Computed outward shift of the neighbours and maximum shift of a host atom: point defects in crystals that contain oxygen

This table holds calculated outward shift of the neighbours and maximum shift of a host atom of 17 point defects in crystals that contain oxygen. Method: SevenNet-0, program: SevenNet.

\begin{tabular}{lrrrr}
\hline
crystal & crystal structure & defect & mean outward shift of neighbours (Å) & max. shift of a host atom (Å) \\
\hline
Sr3TiNb2O9 & P-3m1 & Sr vacancy (site 1 of 2), cell of 29 atoms & 0.050 & 0.1 \\
ZnCdRh4O8 & F-43m & Rh vacancy, cell of 27 atoms & 0.226 & 0.3 \\
Hf3TiO8 & I-42m & Hf vacancy (4-fold site), cell of 23 atoms & 0.315 & 0.5 \\
CaTiO3 & cubic perovskite & O vacancy, cell of 39 atoms & 0.086 & 0.3 \\
SnSiO4 & Cmmm & Si-on-Sn antisite, −1\% biaxial strain in the (001) plane, cell of 24 atoms & -0.174 & 0.2 \\
ScInCu2O4 & P-3m1 & Cu vacancy, cell of 31 atoms & 0.101 & 0.2 \\
WO3 & P4/nmm & O vacancy (next to 2 W), cell of 31 atoms & 0.132 & 0.2 \\
Ba3SrMo4O16 & P1 & O vacancy (site 2 of 16), cell of 23 atoms & 0.227 & 0.3 \\
AlGaO3 & R32 & Al-on-Ga antisite, cell of 40 atoms & -0.057 & 0.1 \\
ScGa2InO6 & R3 & In vacancy, cell of 39 atoms & 0.148 & 0.2 \\
Ba2TiTaO6 & P4/mmm & Ba vacancy, cell of 29 atoms & 0.032 & 0.3 \\
YNbO4 & P2/c & Y-on-Nb antisite, cell of 24 atoms & 0.253 & 0.3 \\
Li2TaNbO6 & R3 & Ta vacancy, cell of 39 atoms & 0.263 & 0.6 \\
KBe2BO3F2 & R32 & B vacancy, cell of 35 atoms & 0.023 & 0.1 \\
Sc3AlO6 & R3 & O vacancy (site 2 of 2), cell of 39 atoms & 0.126 & 0.2 \\
Zr3TiO8 & I-42m & Ti-on-Zr antisite (8-fold site), cell of 24 atoms & -0.066 & 0.1 \\
MgZnSn2O6 & R3 & Sn-on-Mg antisite, cell of 40 atoms & 0.045 & 0.1 \\
\hline
\end{tabular}

A larger outward shift of the neighbours is mostly found in crystals whose maximum shift of a host atom is larger. The trend fails for the Si-on-Sn antisite in SnSiO4 against the Sr vacancy in Sr3TiNb2O9. Maximum shift of a host atom: 0.2 Å and 0.1 Å. Outward shift of the neighbours: -0.174 Å and 0.050 Å. So the Si-on-Sn antisite in SnSiO4 has the larger maximum shift of a host atom, yet its outward shift of the neighbours is smaller. The Ba vacancy in Ba2TiTaO6 and the O vacancy in WO3 likewise go against the tendency. The maximum shift of a host atom of the Ba vacancy in Ba2TiTaO6 is larger (0.3 Å against 0.2 Å), and still its outward shift of the neighbours is smaller (0.032 Å against 0.132 Å). Outward shift of the neighbours ranges from -0.174 Å for the Si-on-Sn antisite in SnSiO4 to 0.315 Å for the Hf vacancy in Hf3TiO8.